### Band gap, surface energy and ionisation energy for films that contain magnesium: calculated values

Here we have 11 films that contain magnesium. Their band gap, surface energy and ionisation energy were computed with r2SCAN, using GPAW.

\begin{tabular}{lrrrrr}
\hline
crystal & crystal structure & film & band gap (eV) & surface energy (J/m²) & ionisation energy (eV) \\
\hline
MgF2(101) & rutile & 5.2 Å & 7.1 & 0.85 & 8.879 \\
NaMgF3(001) & Pnma & 10.7 Å & 6.9 & 0.77 & 8.421 \\
Cs2MgCdBr6(10-10) & P-3m1 & 19.7 Å & 4.0 & 0.10 & 6.109 \\
MgSiN2(010) & Pna2\_1 & 6.5 Å & 3.2 & 2.14 & 5.578 \\
MgGeO3(001) & Pnma & 5.0 Å & 2.9 & 1.42 & 6.453 \\
MgZn2Te3(11-20) & P3m1 & 8.7 Å & 2.5 & 0.32 & 5.676 \\
Mg2PCl(11-20) & P-6m2 & 9.0 Å & 2.4 & 0.24 & 5.186 \\
MgHgSe2(11-20) & R3m & 6.4 Å & 1.8 & 0.39 & 5.869 \\
MgGeP2(110) & I-42d & 8.2 Å & 1.3 & 0.82 & 5.587 \\
Sr4MgZnN4(100) & Cmmm & 10.8 Å & 0.5 & 0.54 & 3.179 \\
MgGeSb2(11-20) & P3m1 & 8.9 Å & 0.2 & 0.30 & 4.933 \\
\hline
\end{tabular}

The band gap and the ionisation energy move in the same direction for most of these crystals, with a larger band gap generally meaning a higher ionisation energy. The tendency does not hold for MgSiN2(010) and MgHgSe2(11-20). The band gap is 3.2 eV for MgSiN2(010) and 1.8 eV for MgHgSe2(11-20), while the ionisation energy is 5.578 eV and 5.869 eV respectively, so the ionisation energy of MgSiN2(010) is lower. Likewise, when we compare Mg2PCl(11-20) with MgGeP2(110), we see a larger band gap for Mg2PCl(11-20) (2.4 eV vs. 1.3 eV) together with a lower ionisation energy (5.186 eV vs. 5.587 eV).